The table lists 8 crystals that contain vanadium. For each, it gives the density and Poisson's ratio. All values were calculated with MACE-MPA-0 in MACE.

| crystal | density (g/cm³) | Poisson's ratio |
|---|---|---|
| VN (rock salt) | 6.400 | 0.354 |
| CaMgV2P4 (P4/mmm) | 3.449 | 0.247 |
| TiVO4 (P2_12_12_1) | 4.109 | 0.328 |
| Sr2VAsO6 (P4/mmm) | 5.413 | 0.271 |
| TaVB2 (P-6m2) | 7.906 | 0.383 |
| V2CoRuSi2 (Pmn2_1) | 6.816 | 0.335 |
| VMn2Al (Pm-3m) | 6.326 | 0.252 |
| V3CrMoN5 (P3m1) | 6.904 | 0.311 |

- The top value of the Poisson's ratio belongs to TaVB2: 0.383. The bottom value belongs to CaMgV2P4: 0.247.
- The Poisson's ratio tends to follow the density. Crystals whose density is higher mostly have a Poisson's ratio that is higher.
- An exception is VMn2Al compared with TiVO4. Its density is higher: 6.326 g/cm³ versus 4.109 g/cm³. Its Poisson's ratio is lower: 0.252 versus 0.328.
- VN and VMn2Al are close in density, with 6.400 g/cm³ and 6.326 g/cm³. They differ clearly in Poisson's ratio. The values are 0.354 and 0.252.

Calculations like these leave one question open. Can each crystal actually be made? They do not say, and some crystals here are only predicted.